## Table of maximum atomic spin moment and gap between filled and empty levels for point defects in crystals that contain oxygen

The following table contains calculated maximum atomic spin moment and gap between filled and empty levels for 6 point defects in crystals that contain oxygen. The calculations were done with HSE06@PBE in GPAW. Before these calculations, I relaxed all structures with PBEsol.

| crystal | crystal structure | defect | max. spin moment of an atom (μB) | gap between filled and empty levels (eV) |
|---|---|---|---|---|
| La3YO6 | P3m1 | As-doped, cell of 30 atoms | 0.24 | 0.84 |
| Na3BiO4 | Cmmm | 25% N, −0.8% biaxial strain in the (001) plane | 0.28 | 1.33 |
| Li8HfO6 | R-3 | 8.33% N | 0.26 | 2.14 |
| GeC3O8 | C2 | 6.25% N | 0.28 | 2.32 |
| SiO2 | P3_221 | 16.7% N | 0.29 | 2.52 |
| AlGaO3 | P2_1 | 8.33% N | 0.29 | 2.81 |

The gap between filled and empty levels ranges from 0.84 eV for As-doped La3YO6 to 2.81 eV for AlGaO3 with 8.33% N. In general, the maximum atomic spin moment is larger where the gap between filled and empty levels is larger, though not in every case. The tendency does not hold for Li8HfO6 with 8.33% N and Na3BiO4 with 25% N. The gap between filled and empty levels of Li8HfO6 with 8.33% N is larger (2.14 eV, against 1.33 eV for Na3BiO4 with 25% N). Its maximum atomic spin moment is smaller (0.26 μB, against 0.28 μB).